I ran LAK calculations in VASP 6.6.1 for 17 point defects in crystals that contain oxygen, and the table gives their maximum gap near the Fermi level and maximum atomic spin moment. I took the structures from an earlier relaxation with PBE.

```
crystal     crystal structure                                                                  defect  max. gap near the Fermi level (eV)  max. spin moment of an atom (μB)
NbSbO5                     Cc                                            Nb vacancy, cell of 27 atoms                               1.458                             1.339
Li2TaNbO6                  R3                                            Ta vacancy, cell of 39 atoms                               1.889                             0.903
Cs2SrV4O12             P4/mmm                                             V vacancy, cell of 37 atoms                               1.823                             0.827
RbBe2BO3F2                R32                                             B vacancy, cell of 35 atoms                               4.205                             0.773
LiBiO3                   R-3c                                                                 8.33% N                               0.450                             0.772
ZrO2                 I4_1/amd                                            Zr vacancy, cell of 29 atoms                               3.147                             0.631
ScBO3                    R-3c                                                                 16.7% N                               1.849                             0.587
TaNbO5                   C2/m                               O vacancy (site 3 of 4), cell of 27 atoms                               3.518                             0.553
LuAlO3                     Cm                              Lu vacancy (7-fold site), cell of 29 atoms                               4.651                             0.427
BaSrTi2O6                P4mm                              Ti vacancy (6-fold site), cell of 39 atoms                               2.090                             0.404
NaAlO2                   R-3m  Al vacancy, +1.2% biaxial strain in the (0001) plane, cell of 27 atoms                               4.893                             0.384
AlInCdO4                  R3m                                              Ag-doped, cell of 28 atoms                               0.981                             0.306
Al2O3                    R-3c                                              Pb-doped, cell of 40 atoms                               3.393                             0.232
CsAlO2                  Fd-3m                                              Hg-doped, cell of 32 atoms                               3.221                             0.207
Mg2GeSnO6                  R3                                              In-doped, cell of 40 atoms                               3.189                             0.160
SrCu2O2              I4_1/amd                                              Ag-doped, cell of 30 atoms                               1.557                             0.126
CeO2                 fluorite                                        F interstitial, cell of 25 atoms                               1.964                             0.086
```

The maximum gap near the Fermi level does not follow the maximum atomic spin moment in any clear way here.